### Table of crystals of four elements with their computed density and volume per atom

The table below lists 11 crystals of four elements with their density and volume per atom. All of these values come from r2SCAN calculations run in VASP 6.6.1.

```
crystal      structure  density (g/cm³)  volume per atom (Å³)
TaNbWC3           P3m1           12.510                 10.92
FeCo3Ni4B4        Amm2            8.145                  8.68
TiAl2NiCu4        Pmmm            6.774                 12.71
InFeAsN           P3m1            6.707                 16.07
InBAsN            P3m1            5.957                 14.95
LaCrTeO6          P312            5.717                 13.38
BaSr2Ti3O9       P-3m1            5.421                 12.26
Y3Sc3AlN7           Cm            4.994                 12.51
Mg5Zn3Se4S4         Cm            3.426                 23.07
SrSe2C2N2         C2/c            3.381                 20.88
KAlTeS            Pmm2            2.913                 32.17
```

As a rough pattern, crystals with a higher density tend to have a smaller volume per atom, though not every pair follows it. One pair that breaks the pattern is InFeAsN and Y3Sc3AlN7. The density of InFeAsN is 6.707 g/cm³ and that of Y3Sc3AlN7 is 4.994 g/cm³, yet the volume per atom of InFeAsN, 16.07 Å³, is larger than the 12.51 Å³ of Y3Sc3AlN7. Here InFeAsN has more volume per atom than Y3Sc3AlN7 and is still denser. The explanation is the mass: the atoms of InFeAsN average 65 u, those of Y3Sc3AlN7 only 38 u. Density is mean atomic mass divided by volume per atom, so nothing else is needed. Of all the crystals here, TaNbWC3 has the highest density, at 12.510 g/cm³, and KAlTeS has the lowest, at 2.913 g/cm³.